We calculate the work function and mean nearest-neighbour distance of 7 films that contain yttrium with PBE, using SIESTA 5.4.2, and collect the results in the table below.

| crystal | film | work function (eV) | mean nearest-neighbour distance (Å) |
|---|---|---|---|
| Sr6CaY(111) | 14 Å, Y at the surface | 1.24 | 3.840 |
| La3Y(0001) | 9 Å, La at the surface | 2.31 | 3.656 |
| Y2In3Tl3(111) | 11 Å, Tl at the surface | 3.54 | 3.232 |
| YIn3(111) | 11 Å, In at the surface | 3.68 | 3.224 |
| Y2SnSb3(001) | 9 Å, Y at the surface | 4.02 | 3.057 |
| Y2In3Pd3(111) | 11 Å, Pd at the surface | 3.00 | 2.878 |
| LaYNi4Si4(100) | 8 Å, Y at the surface | 4.03 | 2.407 |

As the mean nearest-neighbour distance rises, the work function tends to fall. The tendency breaks for YIn3(111) and Y2In3Pd3(111). With 3.224 Å against 2.878 Å, the mean nearest-neighbour distance of YIn3(111) is larger, yet its work function (3.68 eV) is larger than that of Y2In3Pd3(111) (3.00 eV). Of all entries, Sr6CaY(111) shows the largest mean nearest-neighbour distance (3.840 Å) and LaYNi4Si4(100) the smallest (2.407 Å).